Listed below are the calculated minimum direct gap and effective electron mass of 7 crystals that contain magnesium. The calculations were done with PBEsol+D3 in GPAW 26.7.0. All structures were taken from an earlier relaxation with PBE. The mean atomic mass is given for reference. It depends only on the formula and was not computed.

```
crystal            minimum direct gap (eV)  mean atomic mass (u)  electron mass (mₑ)
CaMgC4 (Cm)                           2.89                  18.7                0.50
Mg2Al3GaO8 (C2/m)                     3.69                  23.4                0.33
MgO (wurtzite)                        3.20                  20.2                0.32
MgCd2PbO4 (Amm2)                      1.53                  65.0                0.70
Mg2CdHgSe4 (Pmm2)                     0.79                  84.7                0.09
MgZn2TeS2 (Imm2)                      1.14                  57.8                0.16
MgZnCdTe3 (P3m1)                      0.82                  97.5                0.08
```

Looking down the table, one sees that the mean atomic mass mostly runs opposite to the minimum direct gap: crystals with a larger minimum direct gap usually have a lower mean atomic mass. Mg2Al3GaO8 is an exception to this trend: its minimum direct gap is larger than that of CaMgC4 (3.69 eV against 2.89 eV), yet its mean atomic mass is higher (23.4 u against 18.7 u). At the two ends of the range in minimum direct gap are Mg2Al3GaO8, with 3.69 eV, and Mg2CdHgSe4, with 0.79 eV.